**Minimum direct gap and effective hole mass of crystals of three elements**

Here are 17 crystals of three elements. The minimum direct gap and effective hole mass in each row come from PBE calculations run in SIESTA 5.4.2. The geometries come from an earlier relaxation with PBEsol, not from the method used for the values.

```
crystal   structure  minimum direct gap (eV)  hole mass (mₑ)
TaVO5        P2_1/m                    1.704             2.5
Na2PtH4      I4/mmm                    2.159             2.2
ZrMoO5           Pm                    1.078             1.9
K5Br2Cl3       Immm                    4.866             1.9
TiSiC2         P3m1                    1.218             1.8
MgGa2O4      spinel                    3.336             1.5
YNbO4         P-4m2                    2.061             1.4
Si3SnO8        P2/m                    2.852             1.4
TaInC2       P6_3mc                    1.724             1.0
In2CdS4      spinel                    1.515             0.9
Al5B3N8          Cm                    4.355             0.9
Y2In3N5        R-3m                    1.354             0.7
Hf2TiO6       P-3m1                    2.050             0.7
Al5Ga3N8         Cm                    3.383             0.6
NbInC2       P6_3mc                    1.267             0.6
InAlN2        P-6m2                    1.496             0.6
NbBiO4         Cmmm                    1.379             0.4
```

Between the minimum direct gap and the effective hole mass there is no clear pattern here. The 4 crystals that contain nitrogen have a mean effective hole mass of 0.7 mₑ. The others average 1.4 mₑ. The effective hole mass ranges from 0.4 mₑ for NbBiO4 up to 2.5 mₑ for TaVO5.